Table of band gap and ionisation energy for films that contain indium

We calculated the band gap and ionisation energy of 12 films that contain indium with r2SCAN, using GPAW. The results are listed below. These calculations start from structures relaxed with PBE.

```
crystal           crystal structure                    film  band gap (eV)  ionisation energy (eV)
GaInAs2(11-20)                 P3m1                   6.3 Å           1.12                    5.47
In2B2SbP3(11-20)                  –  7 Å, Sb at the surface           0.56                    4.81
InCuTe2(110)                  I-42d                   4.5 Å           1.12                    4.96
GaInS3(010)                      Cm                   7.7 Å           2.31                    6.61
InAs(110)               zinc blende                   8.7 Å           1.07                    5.17
GaIn2As2P(11-20)               P3m1                   6.3 Å           0.82                    5.32
GaInP2(11-20)                  P3m1                   8.1 Å           1.96                    5.67
InBBiAs(11-20)                  R3m                   4.1 Å           0.96                    4.93
AlGaInAs3(010)                 Imm2                  10.4 Å           1.09                    5.24
In4SbAsP2(010)                   Cm                   6.6 Å           0.76                    5.18
In2Se3(0001)                   R-3c                   9.4 Å           1.44                    6.59
In3AsP2(100)                  I-4m2                   8.5 Å           1.32                    5.32
```

The ionisation energy and the band gap tend to rise together: a higher ionisation energy usually comes with a larger band gap. GaIn2As2P(11-20) and InCuTe2(110) run counter to this tendency. The ionisation energy of GaIn2As2P(11-20) (5.32 eV) exceeds that of InCuTe2(110) (4.96 eV), whereas the band gap of GaIn2As2P(11-20) (0.82 eV) is smaller than that of InCuTe2(110) (1.12 eV). The band gap is largest for GaInS3(010), at 2.31 eV, and smallest for In2B2SbP3(11-20), at 0.56 eV.